# Crystals of space group R-3c compared by bulk modulus, volume per atom and band gap

Here we compare 8 crystals of space group R-3c. For each one the table gives the bulk modulus, volume per atom and band gap. The values come from r2SCAN calculations in the unnamed code.

| crystal | bulk modulus (GPa) | volume per atom (Å³) | band gap (eV) |
|---|---|---|---|
| In2S3 | 83.1 | 22.3 | 1.01 |
| CuAg2Sn3 | 75.5 | 21.7 | 0.00 |
| CuAu2Sn3 | 87.3 | 21.6 | 0.00 |
| CuPd2Sn3 | 108.9 | 19.7 | 0.00 |
| Ga2S3 | 97.3 | 18.2 | 1.06 |
| Y2O3 | 148.1 | 14.6 | 5.06 |
| In2O3 | 176.5 | 12.8 | 1.80 |
| MnCO3 | 112.4 | 10.2 | 3.45 |

The mean band gap is 3.44 eV for the 3 crystals that contain oxygen and 0.41 eV for all others. As a rule, a larger volume per atom comes with a smaller band gap. The rule is a tendency, not a law. An exception is In2S3 against CuAu2Sn3. Its volume per atom is larger (22.3 Å³ against 21.6 Å³), yet its band gap is larger (1.01 eV against 0.00 eV).